Using the unnamed code with HSE06, the minimum direct gap and density were computed for 9 crystals of four elements. The table below summarises the results.

```
crystal             minimum direct gap (eV)  density (g/cm³)
Mg2CdSeS2 (Cmc2_1)                      3.4            3.410
Ga3CuP2S2 (P-4m2)                       1.8            4.202
Ca2GaAgTe4 (I-42m)                      2.2            4.242
GaInCu2S4 (I-4)                         1.7            4.513
ZnGaAsS (R3m)                           1.8            4.658
NaGa2AgTe4 (I-4)                        1.6            4.968
Zn4CdTeSe4 (Imm2)                       1.6            5.353
In4GeSb2Se (I-42m)                      0.2            5.482
SrAgBiSe3 (P2_1/m)                      1.6            6.441
```

On the whole, where the minimum direct gap was larger, the density was lower. One exception was Ca2GaAgTe4, whose minimum direct gap of 2.2 eV was larger than the 1.8 eV of Ga3CuP2S2, while its density, 4.242 g/cm³, was higher than that of Ga3CuP2S2, 4.202 g/cm³. A mean minimum direct gap of 2.2 eV was found for the 4 crystals that contain sulfur, against 1.4 eV for the rest. The largest minimum direct gap in the table was that of Mg2CdSeS2 (3.4 eV), and the smallest was that of In4GeSb2Se (0.2 eV).